**Calculated Poisson's ratio, volume per atom, maximum zone-centre phonon frequency without LO shift and longitudinal speed of sound for crystals that contain scandium**

Below are 10 crystals that contain scandium with their Poisson's ratio, volume per atom, maximum zone-centre phonon frequency without LO shift and longitudinal speed of sound. All values were calculated in VASP 6.6.1 at the PBEsol level. Calculations of this kind say nothing about whether each crystal can actually be made, and some of them are known only on paper.

```
crystal           structure  Poisson's ratio  volume per atom (Å³)  max. phonon at Γ, no LO shift (cm⁻¹)  longitudinal speed of sound (km/s)
RbScHf2O6            P4/mmm           0.2713                14.685                                695.52                                 6.3
Sc3GaN4              P4/mmm           0.2121                10.835                                678.67                                 9.1
LaScO3     cubic perovskite           0.2633                13.078                                658.36                                 7.1
Sc5InN6               P-3m1           0.2199                11.423                                638.33                                 8.8
Sc4InN5              I4/mmm           0.2158                11.493                                630.02                                 8.7
YScIn2N4               R-3m           0.2759                12.645                                578.30                                 6.7
ScGaAg2S4             I-42m           0.4261                22.041                                342.68                                 4.4
ScAgTeS                Pmm2           0.2600                22.203                                317.29                                 4.0
MgScAu2             Heusler           0.3412                18.005                                251.58                                 3.9
ScBi              rock salt           0.2788                26.212                                197.25                                 3.7
```

In crystals whose Poisson's ratio is higher, the longitudinal speed of sound is mostly lower. YScIn2N4 goes against this: its Poisson's ratio is higher than that of ScAgTeS (0.2759 against 0.2600), yet its longitudinal speed of sound of 6.7 km/s is higher than the 4.0 km/s of ScAgTeS. The highest Poisson's ratio in the table is that of ScGaAg2S4 (0.4261), the lowest that of Sc3GaN4 (0.2121).